We look at 19 crystals that contain carbon. Their mean nearest-neighbour distance and density were calculated with PBEsol. The code was Quantum ESPRESSO. Unlike the other columns, the mean atomic mass is not computed. The formula gives it.

| crystal | structure | mean atomic mass (u) | mean nearest-neighbour distance (Å) | density (g/cm³) |
|---|---|---|---|---|
| ZrHf2C3 | P2/m | 80.71 | 2.31 | 10.810 |
| HfTa2SiC2 | P-3m1 | 98.75 | 2.28 | 12.367 |
| Zr2CN | P4/nmm | 52.12 | 2.28 | 7.043 |
| TaNbC2 | Imm2 | 74.47 | 2.26 | 10.923 |
| Ta3NbC4 | I4/mmm | 85.47 | 2.22 | 12.954 |
| AlMo3C2 | P6_3/mmc | 56.48 | 2.21 | 7.693 |
| Ti2Ta4C3N3 | P-62m | 74.80 | 2.20 | 11.641 |
| SiSn2C | Cm | 69.38 | 2.19 | 5.649 |
| SnC | zinc blende | 65.36 | 2.18 | 6.812 |
| Ti3NbC4 | Pm-3m | 35.57 | 2.17 | 5.793 |
| NbC | Pm-3m | 52.46 | 2.17 | 6.415 |
| Si4GeC | P3m1 | 32.83 | 2.17 | 3.205 |
| Si6GeC | Cm | 31.64 | 2.14 | 2.938 |
| TaVCN | P3m1 | 64.48 | 2.13 | 10.844 |
| In2Au2C3 | R3m | 94.23 | 2.10 | 9.563 |
| LiAgSe3C | Cc | 60.62 | 2.10 | 4.894 |
| HfHgCO | P3m1 | 101.77 | 2.03 | 10.058 |
| SiGeSn2C4 | P-4m2 | 48.27 | 2.01 | 6.013 |
| Si9C5 | R3m | 22.34 | 1.92 | 3.037 |

The highest density in the table belongs to Ta3NbC4. The lowest belongs to Si6GeC. Density and mean atomic mass tend to go together. Where the density is higher, the mean atomic mass is usually higher too. Zr2CN and SiSn2C are one exception. The density of Zr2CN is higher (7.043 g/cm³ against 5.649 g/cm³). But its mean atomic mass is lower (52.12 u against 69.38 u). Why is SiSn2C less dense than Zr2CN? Its atoms are heavier, but they take up more room: 20.4 Å³ per atom, against 12.3 Å³. Density is mean atomic mass divided by volume per atom. The larger volume more than makes up for the higher mass. Group the crystals. 5 of them contain tantalum, with a mean density of 11.746 g/cm³. The others give a mean of 6.423 g/cm³.